Elastic constant C44 and volume per atom of crystals of two elements

The table lists the elastic constant C44 and volume per atom of 9 crystals of two elements, calculated with PBEsol in VASP.

| crystal | C44 (GPa) | volume per atom (Å³) |
|---|---|---|
| TlBr (rock salt) | 3.02 | 35.3 |
| TlAs (zinc blende) | 27.46 | 30.4 |
| K3P (Fm-3m) | 16.14 | 30.3 |
| Si2Ge (P3m1) | 53.16 | 20.8 |
| HfPt (CsCl type) | 50.70 | 17.8 |
| HfAl3 (Cu3Au type) | 78.28 | 16.7 |
| Ta2Mo3 (I4/mmm) | 86.86 | 16.1 |
| AlF3 (R-3c) | 74.05 | 11.0 |
| NiO (zinc blende) | 36.47 | 10.6 |

The tendency is clear but not strict: a higher elastic constant C44 usually means a smaller volume per atom. The tendency fails for HfAl3 and NiO. Although HfAl3 has the higher elastic constant C44 (78.28 GPa against 36.47 GPa), its volume per atom is larger (16.7 Å³ against 10.6 Å³). Elastic constant C44 ranges from 3.02 GPa for TlBr to 86.86 GPa for Ta2Mo3.